Calculations with PBE+D3(BJ) in GPAW gave the electron affinity and mean nearest-neighbour distance of 7 sheets that contain silver, which are listed here.

| crystal | form | electron affinity (eV) | mean nearest-neighbour distance (Å) |
|---|---|---|---|
| AgI | 2 layers | 3.9 | 2.897 |
| CuAgI2 | single layer | 3.3 | 2.725 |
| AlAgCl4 | 2 layers | 3.4 | 2.388 |
| AgSbP2Se6 | 2 layers | 4.3 | 2.328 |
| ScAgP2S6 | 2 layers | 4.2 | 2.164 |
| AgF2 | 2 layers | 7.0 | 2.092 |
| CuAgF4 | 2 layers | 6.9 | 1.906 |

At 7.0 eV, the electron affinity of AgF2 is the largest in the set. That of CuAgI2, 3.3 eV, is the smallest. In most cases, a larger mean nearest-neighbour distance goes with a smaller electron affinity. The tendency does not hold for AgI and CuAgI2. The mean nearest-neighbour distance of AgI is larger, 2.897 Å against 2.725 Å, but its electron affinity, 3.9 eV, is larger than that of CuAgI2, 3.3 eV.